Computed work function, mean nearest-neighbour distance and density of states near the Fermi level for a set of films that contain silicon

What follows is a table of work function, mean nearest-neighbour distance and density of states near the Fermi level for 10 films that contain silicon, computed with VASP at the PBEsol level.

| crystal | crystal structure | film | work function (eV) | mean nearest-neighbour distance (Å) | DOS within 0.2 eV of the Fermi level (states/eV per atom) |
|---|---|---|---|---|---|
| HfTiSi2(010) | Pmc2_1 | 10.2 Å | 3.992 | 2.496 | 0.7 |
| TaIrSi(010) | Pnma | 7.6 Å | 4.953 | 2.456 | 0.7 |
| W3Si4Ge2(001) | – | 12 Å, Ge at the surface | 4.498 | 2.594 | 0.6 |
| HfSi(100) | – | 14 Å, Hf at the surface | 2.825 | 2.546 | 0.5 |
| WSi2(110) | I4/mmm | 11.3 Å | 4.390 | 2.536 | 0.5 |
| PdPtSiGe(100) | Pmn2_1 | 7.1 Å | 4.772 | 2.401 | 0.4 |
| Ga2CuSiN4(11-20) | P-6m2 | 6.4 Å | 5.342 | 1.835 | 0.3 |
| Ni2Pd3PtSi3(010) | Amm2 | 15.9 Å | 4.780 | 2.342 | 0.3 |
| CoNi2Si6(10-10) | P-3m1 | 13.1 Å | 4.842 | 2.276 | 0.3 |
| CoNiSi4(100) | C2/m | 18.5 Å | 4.953 | 2.283 | 0.2 |

Taken together, the 3 crystals in the table that contain nickel reach a mean density of states near the Fermi level of 0.3 states/eV per atom, while the others average 0.5 states/eV per atom. A larger mean nearest-neighbour distance mostly goes together with a higher density of states near the Fermi level in this set, with some exceptions. Set against TaIrSi(010), HfSi(100) breaks the pattern: with 2.546 Å its mean nearest-neighbour distance is larger than the 2.456 Å of TaIrSi(010), but with 0.5 states/eV per atom its density of states near the Fermi level is lower than the 0.7 states/eV per atom of TaIrSi(010).